**The volume per atom, Poisson's ratio and density of crystals that contain mercury**

We calculate the volume per atom, Poisson's ratio and density of 16 crystals that contain mercury with SevenNet-l3i5 in SevenNet, and the following table reports the results.

```
crystal       structure  volume per atom (Å³)  Poisson's ratio  density (g/cm³)
Ta5NbHgSn          Pmm2                 18.87           0.4050             14.5
Ta3Nb3HgSn           R3                 18.89           0.3964             12.5
Ta2Nb4HgSn           Pm                 18.91           0.3952             11.6
Mg2Hg3O5           Imm2                 15.89           0.3983              7.6
Hg6Se5S              R3                 30.24           0.3746              7.5
Hg3SeS2            P3m1                 28.32           0.3726              7.3
HgS            wurtzite                 27.12           0.3747              7.1
MgZnCd2Hg2O6         Cm                 15.86           0.3969              7.1
CdHg4Se5           Imm2                 30.72           0.3674              7.1
CdHg4Te5           Imm2                 36.84           0.3401              7.0
Cd3HgTeS3            Cm                 28.73           0.3699              5.5
ZnCdHgS3           Imm2                 24.36           0.3627              5.4
Zn5Hg2TeS6          R3m                 23.40           0.3579              5.3
Mg2Hg3S5           Imm2                 25.49           0.3548              5.3
Mg6CdHgF16         C2/m                 12.61           0.3076              4.2
Li12Ag3Hg         Pm-3m                 17.21           0.3696              3.7
```

Ta5NbHgSn shows the highest Poisson's ratio in the table (0.4050), while Mg6CdHgF16 shows the lowest (0.3076). A higher Poisson's ratio tends to go with a higher density in this table. Li12Ag3Hg and CdHg4Te5 depart from the trend. With a Poisson's ratio of 0.3696, Li12Ag3Hg exceeds CdHg4Te5 (0.3401), yet the density of Li12Ag3Hg, 3.7 g/cm³, is lower than that of CdHg4Te5, 7.0 g/cm³. The 3 crystals that contain niobium have a mean Poisson's ratio of 0.3989, the others one of 0.3652. For Ta3Nb3HgSn the Poisson's ratio is 0.3964, for MgZnCd2Hg2O6 it is 0.3969, almost the same. The density, in contrast, differs clearly: 12.5 g/cm³ and 7.1 g/cm³.